## Computed elastic constant C13 and shear modulus for a set of crystals that contain antimony

We begin with a table of 12 crystals that contain antimony and their elastic constant C13 and shear modulus. The values come from calculations with MACE-MPA-0, carried out in MACE 0.3.16. We should keep in mind that the mean atomic mass is taken from the formula. It is not a calculated result.

```
crystal      structure  C13 (GPa)  mean atomic mass (u)  shear modulus (GPa)
B7Sb3P4            R3m         95                    40                   59
SrTiNi2Sb2         R3m         41                    83                   37
MnSbO3             R3m         35                    45                   33
CaZn2SbAs         P3m1         30                    74                   21
B6Sb              R-3m         85                    27                   86
Be2GeSnSb4         I-4         48                    87                   25
GaBiSbAs           R3m         33                   119                   13
InAg5SbO6         P312         84                    67                   28
Al6Sb2As3P        P3m1         50                    55                   33
Sn8Sb4Br3Cl       R-3m         25                   107                    9
NaSb            P4/mmm         17                    72                   16
Ti2AgSbO6           R3         17                    42                   13
```

If we compare the shear modulus with the elastic constant C13, we see a general tendency for a higher shear modulus to come with a higher elastic constant C13. An exception is SrTiNi2Sb2. Its shear modulus (37 GPa) is higher than that of InAg5SbO6 (28 GPa), while its elastic constant C13 (41 GPa) is lower than that of InAg5SbO6 (84 GPa).